The numbers below are calculated, not measured: band gaps for 6 crystals that contain cadmium, obtained with WC in FLEUR MaX-R8.1. The crystal structures were relaxed beforehand with LDA, not with the method used for these values. Keep in mind that the mean atomic mass comes from the formula, not from the calculations.

```
crystal          mean atomic mass (u)  band gap (eV)
CdPbS2 (P-4m2)                     96            1.0
CdPbTe2 (P3m1)                    144            0.6
CdHgSeS (R3m)                     106            0.0
CdAg3 (I4/mmm)                    109            0.0
CdHgS2 (P-4m2)                     94            0.2
Cd2SeS (P4/mmm)                    84            0.0
```

If you compare the mean atomic mass column with the band gap column, there is no clear pattern between them in this set.